We calculate the minimum direct gaps of 12 crystals that contain oxygen. We use LDA and run the calculations in GPAW 26.7.0. The table below shows the results. The geometries are those relaxed with PBE, not with the method used for the values. The column of mean atomic mass needs no calculation. The formula determines it. Not every crystal here is known to be makeable. These calculations do not settle that, and some crystals exist only on paper.

```
crystal    structure  minimum direct gap (eV)  mean atomic mass (u)
LiTaO3           R-3                    4.332                  47.2
YTaO4           C2/c                    4.067                  55.6
Sr2HfSnO6       P4/m                    3.571                  56.8
LaScO3          P3m1                    3.552                  46.4
La2LuYO6        P3m1                    3.437                  63.8
Li2HfWO6          C2                    3.412                  47.2
YTaO4           Pbcn                    3.115                  55.6
ScTaO4          Pbcn                    3.076                  48.3
TaBiO4        Cmc2_1                    2.895                  75.7
KAuO2           Cmcm                    1.747                  67.0
NaBiO3           R-3                    1.170                  56.0
WMoO6           Cmm2                    1.060                  47.0
```

The minimum direct gap ranges from 1.060 eV for WMoO6 to 4.332 eV for LiTaO3. Compare the minimum direct gap with the mean atomic mass. No clear trend links them in this set. The 5 crystals that contain tantalum have a mean minimum direct gap of 3.497 eV. The others have a mean of 2.564 eV.